Calculated change in volume per atom and distance to the site's neighbours for point defects in crystals that contain indium

The table below lists the calculated change in volume per atom and distance to the site's neighbours of 16 point defects in crystals that contain indium. All values were obtained with r2SCAN+D3(BJ)-ATM in the unnamed code.

| crystal | crystal structure | defect | change in volume (%) | mean distance to neighbours (Å) |
|---|---|---|---|---|
| In | I4/mmm | Nb-doped, cell of 32 atoms | -2.764 | 3.1523 |
| In2S3 | R-3c | Ir-doped, cell of 30 atoms | -2.437 | 2.4018 |
| InCuSe2 | I-42d | Pt-doped, cell of 32 atoms | -1.873 | 2.4605 |
| ScZnInO4 | R3m | Ge-doped, cell of 28 atoms | -1.444 | 1.9887 |
| Ga6In2Sb3As5 | P3m1 | Ge-doped, cell of 48 atoms | -1.214 | 2.5202 |
| MgInAg2F7 | Imma | Ti-doped, cell of 44 atoms | -1.127 | 1.9527 |
| InSe | R3m | Cd-doped, cell of 28 atoms | -0.805 | 2.6857 |
| GaInO3 | P6_3/mmc | 12.5% Al | -0.707 | 1.8743 |
| InSb | wurtzite | 12.5% Cd | -0.647 | 2.7897 |
| In4CdP4S | R3m | Ge-doped, cell of 40 atoms | -0.537 | 2.4280 |
| InCuTe2 | I-42d | Bi-doped, cell of 32 atoms | 0.348 | 2.7440 |
| Al2GaInAsP3 | Cm | Mg-doped, cell of 48 atoms | 0.577 | 2.4931 |
| Al2InAsP2 | P3m1 | Te-doped, cell of 54 atoms | 0.730 | 2.7317 |
| In2GeTe | I-42d | As-doped, cell of 32 atoms | 0.782 | 2.6678 |
| InF3 | R-3c | 25% Sn | 3.306 | 2.0903 |
| In2Si2O7 | C2/m | 25% Nb | 5.723 | 1.9009 |

Among these crystals, Nb-doped In has the largest distance to the site's neighbours, at 3.1523 Å, and GaInO3 with 12.5% Al the smallest, at 1.8743 Å. In this table, the change in volume per atom and the distance to the site's neighbours show no clear relation to each other. Those 3 crystals that contain oxygen average 1.9213 Å in distance to the site's neighbours, while the remaining ones average 2.5475 Å.